### Summary of elastic constant C13, elastic constant C33, mean nearest-neighbour distance and elastic constant C44 across crystals of space group P4/mmm that contain platinum

The table below gives the elastic constant C13, elastic constant C33, mean nearest-neighbour distance and elastic constant C44 of 8 crystals of space group P4/mmm that contain platinum, all calculated with EAM in LAMMPS 22 Jul 2025.

```
crystal   C13 (GPa)  C33 (GPa)  mean nearest-neighbour distance (Å)  C44 (GPa)
Fe8Co7Pt      176.8      229.7                                 2.45     128.25
CoNi9Pt2      172.6      248.1                                 2.50     109.21
Co9PdPt2      169.6      225.9                                 2.56      89.19
Cu2AgPt       110.1      195.9                                 2.62      63.89
NiPt2W        205.7      291.1                                 2.68      80.71
FePd6Pt       177.2      242.5                                 2.71      86.28
TiAgPt2       169.1      225.5                                 2.81      65.27
Au6PdPt       162.9      198.5                                 2.84      47.97
```

The table suggests that the elastic constant C33 tends to be higher in crystals whose elastic constant C13 is higher, at least as a rule. The trend breaks down for Fe8Co7Pt and CoNi9Pt2. Although Fe8Co7Pt has the higher elastic constant C13 of the two (176.8 GPa and 172.6 GPa), its elastic constant C33 is lower than that of CoNi9Pt2 (229.7 GPa and 248.1 GPa).